For 10 crystals of space group Aem2 that contain germanium, the table gives lattice parameter a and density as calculated with PBEsol in VASP. Mean atomic masses are taken from the formula and are not results of the calculations.

```
crystal	a (Å)	density (g/cm³)	mean atomic mass (u)
Hf3TaSiGe	8.98	12.747	136
W2Si3Ge	9.14	10.558	87
WMoSi2Ge2	9.19	9.443	80
Mo2Si3Ge	9.11	7.052	58
Cd2GeSnAs4	8.48	5.561	89
MgAg2GeSe4	8.23	5.117	79
Ti2Si3Ge	9.12	4.844	42
Cd2GeSnP4	8.20	4.731	68
CdCu2GeS4	7.61	4.703	55
ZnCu2GeS4	7.46	4.479	49
```

The density and the lattice parameter a tend to rise together: a crystal whose density is higher usually has a larger lattice parameter a. Against the trend, the lattice parameter a of Hf3TaSiGe (8.98 Å) is smaller than that of WMoSi2Ge2 (9.19 Å), even though the density of Hf3TaSiGe is higher, 12.747 g/cm³ against 9.443 g/cm³. WMoSi2Ge2 shows the largest lattice parameter a here (9.19 Å), ZnCu2GeS4 the smallest (7.46 Å).